### Crystals of space group I4/mcm: band gaps

The table holds calculated band gaps. It covers 6 crystals of space group I4/mcm. The method is PW91, and the program is GPAW. The crystal structures were relaxed with PBE before these calculations. Mean atomic masses were not calculated by the method. They are taken from the formula.

```
crystal  mean atomic mass (u)  band gap (eV)
CaZrO3                  35.86            3.7
SrTiO3                  36.70            1.9
NaAuF4                  49.33            2.1
KAuF4                   52.01            2.3
NaGaSe2                 62.66            1.6
AgAuF4                  63.47            1.1
```

Crystals with a higher mean atomic mass mostly have a smaller band gap. Compare KAuF4 with SrTiO3. The mean atomic mass of KAuF4, 52.01 u, is higher than the 36.70 u of SrTiO3. The band gap of KAuF4, 2.3 eV, is larger than the 1.9 eV of SrTiO3. This goes against the tendency.